The table contains 14 crystals of three elements together with their maximum lasting d-shell moment and Sommerfeld coefficient, which were calculated with PBEsol+DMFT in w2dynamics 1.1.5 on the bands of Quantum ESPRESSO 7.5. Before these calculations, all structures had been relaxed with PBEsol. The calculations assume a paramagnet at 600 K.

| crystal | structure | max. lasting moment of a d shell (μB) | Sommerfeld coefficient γ (mJ/(K²·mol of atoms)) |
|---|---|---|---|
| NbGe3O8 | Cmmm | 0.197 | 0.535 |
| BaNiS3 | P6_3/mmc | 0.047 | 0.572 |
| LuGa5Co | P4/mmm | 0.064 | 0.643 |
| CaCo2Si2 | I4/mmm | 0.079 | 1.097 |
| BaMoO3 | cubic perovskite | 0.448 | 1.455 |
| WMoN2 | P3m1 | 0.123 | 1.501 |
| MgNi5Te6 | P-31m | 0.173 | 2.038 |
| BaCu3O4 | Cmmm | 0.444 | 2.801 |
| TiCoGe | P-62m | 0.237 | 2.812 |
| PtIrMo6 | Pm-3 | 0.117 | 3.050 |
| VWO4 | Pmn2_1 | 1.433 | 3.734 |
| Al3Fe4Ni | Cmmm | 0.651 | 4.966 |
| MnFeB | P4/mbm | 0.649 | 6.297 |
| CaCo2O6 | P-31m | 1.377 | 9.583 |

CaCo2O6 came out with the largest Sommerfeld coefficient, 9.583 mJ/(K²·mol of atoms), and NbGe3O8 with the smallest Sommerfeld coefficient, 0.535 mJ/(K²·mol of atoms). When the crystals were compared, those with a larger maximum lasting d-shell moment mostly also had a larger Sommerfeld coefficient. An exception to this was BaMoO3: its maximum lasting d-shell moment (0.448 μB) was larger than that of PtIrMo6 (0.117 μB), but its Sommerfeld coefficient (1.455 mJ/(K²·mol of atoms)) was smaller than that of PtIrMo6 (3.050 mJ/(K²·mol of atoms)).